The following table collects the band gap and effective hole mass for 11 crystals of space group P-3m1. Every entry comes from a calculation with PBE in FLEUR. Keep in mind that the geometries come from an earlier relaxation with PBEsol.

| crystal | band gap (eV) | hole mass (mₑ) |
|---|---|---|
| RbAu3Se2 | 1.147 | 0.370 |
| Sc2AlN3 | 0.376 | 0.444 |
| Mg2CdN2 | 0.489 | 1.349 |
| Mg3P2 | 1.198 | 0.306 |
| Mg3Te2Se | 0.496 | 0.325 |
| SrMg2N2 | 1.890 | 0.491 |
| Li2SnO2 | 0.803 | 0.975 |
| BaMg2As2 | 1.116 | 0.268 |
| BaMg2Sb2 | 0.877 | 0.233 |
| BaMg2P2 | 1.189 | 0.351 |
| BaNa2S2 | 3.104 | 1.010 |

The effective hole mass and the band gap do not seem to follow each other here in any clear way. The effective hole mass ranges from 0.233 mₑ for BaMg2Sb2 up to 1.349 mₑ for Mg2CdN2. A simple case is BaMg2P2 0.351 mₑ, BaMg2As2 0.268 mₑ, BaMg2Sb2 0.233 mₑ. Moving down the group, the effective hole mass decreases at every step.

With PBE, calculated band gaps usually come out smaller than the measured ones.